Calculated band gaps for crystals that contain selenium

The table below lists band gaps for 7 crystals that contain selenium, calculated with TPSS in VASP. Structural relaxation was done beforehand with PBE. The mean atomic mass is not a calculated result. It follows directly from the formula.

```
crystal           mean atomic mass (u)  band gap (eV)
Cu2ZnSnSe4 (I-4)                 78.38          0.000
V2Se8I (I422)                    78.23          0.000
Ge2Sn2Te3Se (Cm)                105.56          0.262
Zn2TeSe (R3m)                    84.33          0.657
Pb2SeS (P-4m2)                  131.36          0.672
CsLuTeSe (Pmm2)                 128.61          1.890
KLuTeSe (Pmm2)                  105.16          2.118
```

The mean band gap is 1.232 eV for the 4 crystals that contain tellurium and 0.224 eV for the rest. In most pairs of crystals, the one with the larger band gap also has the higher mean atomic mass. Compare KLuTeSe and Pb2SeS: band gap 2.118 eV and 0.672 eV, mean atomic mass 105.16 u and 131.36 u. Here the crystal with the larger band gap has the lower mean atomic mass, against the trend.